This entry collects the density of states near the Fermi level, maximum zone-centre phonon frequency without LO shift and volume per atom of 8 crystals that contain germanium. The values are results of HSE12s calculations performed with the unnamed plane-wave code. It should be understood that the mean atomic mass follows from the formula and is not a calculated result.

| crystal | structure | DOS within 0.2 eV of the Fermi level (states/eV per atom) | max. phonon at Γ, no LO shift (cm⁻¹) | volume per atom (Å³) | mean atomic mass (u) |
|---|---|---|---|---|---|
| HfTaGe | I4/mmm | 0.33 | 241.40 | 18.3 | 144 |
| TaRuGe | P-6m2 | 0.37 | 279.41 | 15.0 | 118 |
| TaNbGe | I4/mmm | 0.44 | 263.30 | 17.1 | 115 |
| BaGe2 | CdI2 type | 0.09 | 223.02 | 27.8 | 94 |
| RuMoGe | P-6m2 | 0.26 | 297.63 | 14.1 | 90 |
| NbRuGe | P-6m2 | 0.38 | 275.65 | 15.0 | 89 |
| VRuGe | P-6m2 | 0.49 | 299.87 | 13.6 | 75 |
| NiGe | Pnma | 0.18 | 276.39 | 13.1 | 66 |

Of the crystals in the table, VRuGe has the highest maximum zone-centre phonon frequency without LO shift, at 299.87 cm⁻¹, and BaGe2 the lowest, at 223.02 cm⁻¹. In general, a higher maximum zone-centre phonon frequency without LO shift is accompanied by a smaller volume per atom, though the relation is not strict. An exception is found in RuMoGe and NiGe. The maximum zone-centre phonon frequency without LO shift of RuMoGe is higher (297.63 cm⁻¹ against 276.39 cm⁻¹), but its volume per atom, at 14.1 Å³, is larger than that of NiGe, at 13.1 Å³.